**A comparison of crystals of space group R3 by density of states near the Fermi level, density, lattice parameter a and band gap**

This table contains 6 crystals of space group R3 together with their density of states near the Fermi level, density, lattice parameter a and band gap. None of the values were taken from elsewhere, since I calculated all of them with PBE+D3(BJ) in GPAW.

<table>
<tr><th>crystal</th><th>DOS within 0.2 eV of the Fermi level (states/eV per atom)</th><th>density (g/cm³)</th><th>a (Å)</th><th>band gap (eV)</th></tr>
<tr><td>TaNbH2S6</td><td>0.2</td><td>4.84</td><td>5.774</td><td>0.00</td></tr>
<tr><td>TaSbH2S6</td><td>0.2</td><td>4.71</td><td>5.903</td><td>0.00</td></tr>
<tr><td>TaVH2S6</td><td>0.3</td><td>4.68</td><td>5.657</td><td>0.00</td></tr>
<tr><td>CrMoGe2Te6</td><td>0.3</td><td>6.70</td><td>6.895</td><td>0.00</td></tr>
<tr><td>HfTaVSe6</td><td>0.5</td><td>7.56</td><td>6.101</td><td>0.00</td></tr>
<tr><td>TaBiH2S6</td><td>0.6</td><td>5.62</td><td>6.116</td><td>0.00</td></tr>
</table>

As far as I can see, the density tends to be higher where the lattice parameter a is larger, with some exceptions. An example that breaks the pattern is TaSbH2S6 compared with TaNbH2S6. Its lattice parameter a (5.903 Å) is larger than that of TaNbH2S6 (5.774 Å), and still its density (4.71 g/cm³) is lower than the 4.84 g/cm³ of TaNbH2S6.

Although the lattice parameter a of HfTaVSe6 (6.101 Å) hardly differs from that of TaBiH2S6 (6.116 Å), the density is 7.56 g/cm³ in one case and 5.62 g/cm³ in the other. I found the highest density for HfTaVSe6, at 7.56 g/cm³, while the lowest belongs to TaVH2S6, at 4.68 g/cm³. With PBE+D3(BJ), calculated band gaps tend to be smaller than measured ones.